Minimum optical phonon frequency, elastic constant C11 and lattice parameter a across a set of crystals of space group I-4m2

This section looks at 16 crystals of space group I-4m2. For each of them, the minimum optical phonon frequency, elastic constant C11 and lattice parameter a were calculated with Stillinger-Weber, using LAMMPS 22 Jul 2025.

```
crystal,min. optical phonon at Γ (cm⁻¹),C11 (GPa),a (Å)
Zn7Se2S5,46.7,119,3.883
Zn4HgS5,45.4,104,3.893
Zn5TeS4,52.0,160,3.963
ZnHg6S7,25.8,110,4.094
Cd3Hg2SeS4,49.2,106,4.153
Hg5SeS4,40.2,98,4.171
Zn2HgTe2Se,59.0,76,4.240
Hg3Se2S,54.6,86,4.244
Cd5Te2S3,51.1,84,4.269
Hg5TeSe2S2,35.3,77,4.271
Zn2CdTe2Se,70.8,82,4.280
Cd5TeSe4,49.1,87,4.329
ZnCd2Te2Se,64.1,82,4.384
ZnCd4Te4Se,40.4,80,4.460
Cd5Te4Se,41.7,75,4.514
Cd2HgTe3,51.9,69,4.577
```

Looking at the elastic constant C11, the two ends of the range are Zn5TeS4 with 160 GPa and Cd2HgTe3 with 69 GPa. Crystals with a higher elastic constant C11 mostly have a smaller lattice parameter a, although this is a tendency and not a strict rule. Cd5TeSe4 departs from this tendency: its elastic constant C11 is higher than that of Zn2HgTe2Se (87 GPa against 76 GPa), yet its lattice parameter a is larger (4.329 Å against 4.240 Å). For the crystals that contain sulfur, 9 in total, the mean elastic constant C11 is 105 GPa. For the rest it is 79 GPa.